### Electron affinity and band gap of films that contain oxygen

The table lists the electron affinity and band gap of 8 films that contain oxygen. All values were calculated with HSE06@PBE in GPAW 26.7.0. The crystal structures were relaxed beforehand with PBEsol.

| crystal | crystal structure | film | electron affinity (eV) | band gap (eV) |
|---|---|---|---|---|
| Cd2SnO4(010) | Pbam | 9.9 Å | 5.12 | 2.03 |
| SnO2(110) | I4_1/amd | 4.3 Å | 4.91 | 2.83 |
| MgZnCdO3(010) | Cm | 8.3 Å | 4.14 | 2.91 |
| C5S2O8(0001) | – | 8 Å, S at the surface | 3.04 | 3.85 |
| MgZnO2(010) | Pmmn | 4.2 Å | 2.73 | 3.84 |
| Bi2O3(010) | P2_1/c | 8.1 Å | 2.43 | 3.47 |
| AlHO2(001) | Pa-3 | 4.8 Å | 2.07 | 6.01 |
| NaLaO2(001) | I4_1/amd | 11.4 Å | 0.98 | 3.28 |

- Crystals with a larger electron affinity tend to have a smaller band gap.
- C5S2O8(0001) and NaLaO2(001) run the other way. The electron affinity of C5S2O8(0001), at 3.04 eV, is larger than the 0.98 eV of NaLaO2(001), yet the band gap of C5S2O8(0001) is larger, at 3.85 eV against 3.28 eV.
- Cd2SnO4(010) has the largest electron affinity in the table, at 5.12 eV. NaLaO2(001) has the smallest electron affinity, at 0.98 eV.